# Calculated densities of states near the Fermi level for crystals of space group Pm

Calculations with PBE in GPAW 26.7.0 gave the densities of states near the Fermi level listed here. The table holds 11 crystals of space group Pm. These calculations start from structures relaxed with LDA. Note on the mass column: it is taken from the formula, not from the calculations.

```
crystal       mean atomic mass (u)  DOS within 0.2 eV of the Fermi level (states/eV per atom)
Al3Ga3Au2Ir2                   107                                                       0.21
PdPt3Si3Ge                     106                                                       0.23
PdIr3Si3Ge                     105                                                       0.24
NiPdSiGe                        66                                                       0.25
Cu5AgSn2                        83                                                       0.26
ZrTiSiGe                        60                                                       0.27
ZrHfNi2Si4                      62                                                       0.27
CoNiPd2Ge4                      78                                                       0.31
TaVS5                           56                                                       0.44
V2NiPtSi4                       58                                                       0.46
Ni4PtGe3                        81                                                       0.49
```

As a rule, a higher density of states near the Fermi level comes with a lower mean atomic mass. The rule is not strict. Ni4PtGe3 and ZrTiSiGe are one exception. The density of states near the Fermi level of Ni4PtGe3 is higher (0.49 states/eV per atom against 0.27 states/eV per atom). But its mean atomic mass is higher (81 u against 60 u).

Consider the 3 crystals that contain platinum. On average their density of states near the Fermi level is 0.39 states/eV per atom. The remaining crystals average 0.28 states/eV per atom. The density of states near the Fermi level ranges from 0.21 states/eV per atom for Al3Ga3Au2Ir2 to 0.49 states/eV per atom for Ni4PtGe3.